Here we give calculated estimated Vickers hardness, longitudinal speed of sound and bulk modulus for 11 crystals that contain arsenic. All values come from PBE runs in GPAW.

\begin{tabular}{lrrr}
\hline
crystal & estimated Vickers hardness (GPa) & longitudinal speed of sound (km/s) & bulk modulus (GPa) \\
\hline
Ga2InAs3 (P6\_3mc) & 4.8 & 4.39 & 56 \\
AlIn2As2P (I-4m2) & 4.8 & 4.70 & 59 \\
Al3SbAsP (P3m1) & 5.6 & 5.71 & 63 \\
Al2BSb2As (P3m1) & 6.0 & 5.13 & 64 \\
Al4As3P (Pm) & 5.6 & 5.96 & 64 \\
AlGa2As3 (P3m1) & 6.0 & 5.09 & 64 \\
Al2AsP (P2\_1/m) & 5.9 & 6.40 & 67 \\
Ga2AsP (R3m) & 6.7 & 5.35 & 70 \\
AlGaBAs3 (P3m1) & 7.2 & 5.57 & 76 \\
Al5AsP4 (I-4) & 6.8 & 7.36 & 80 \\
B2SbAs (P-4m2) & 15.2 & 6.60 & 112 \\
\hline
\end{tabular}

For the 3 crystals that contain boron, the mean estimated Vickers hardness is 9.5 GPa, compared with 5.8 GPa for all other entries. Looking across the table, estimated Vickers hardness and bulk modulus mostly move together, a higher estimated Vickers hardness usually meaning a higher bulk modulus. Al2BSb2As runs against this trend: its estimated Vickers hardness is higher than that of Al2AsP (6.0 GPa against 5.9 GPa), yet its bulk modulus, at 64 GPa, is lower than the 67 GPa of Al2AsP.